## Effective hole mass and band gap in crystals that contain selenium from calculations

For 14 crystals that contain selenium, the effective hole mass and band gap were calculated with GLLB-SC. The calculations were done in GPAW. The table shows the results. Before these calculations, all structures were relaxed with rev-vdW-DF2.

| crystal | structure | hole mass (mₑ) | band gap (eV) |
|---|---|---|---|
| Ge4TeSeS2 | Cm | 1.27 | 1.307 |
| WMo3Te6Se2 | Pmm2 | 0.70 | 0.951 |
| Ge3PbSe2S2 | Imm2 | 0.13 | 0.713 |
| Mo4Te2Se3S3 | Pm | 1.22 | 1.114 |
| AlInTeSe | P3m1 | 0.36 | 1.144 |
| Mo2SeS3 | P2_1/m | 0.86 | 1.274 |
| Mo4Te5Se3 | Pm | 1.46 | 1.071 |
| Sn4TeSeS2 | Pm | 0.41 | 0.731 |
| Ge2SeS | Cc | 0.45 | 1.634 |
| W3MoSe3S5 | Pm | 0.83 | 1.453 |
| Ge8TeSe4S3 | Pm | 0.48 | 1.274 |
| Mo4Te7Se | P3m1 | 1.65 | 0.705 |
| Ge8Se7S | Cm | 0.45 | 1.395 |
| Ge8Se7S | Pm | 0.49 | 1.319 |

I could not find a clear trend between the effective hole mass and the band gap in this table. A mean band gap of 1.037 eV is found for the 8 crystals that contain tellurium. The remaining crystals give a mean of 1.298 eV.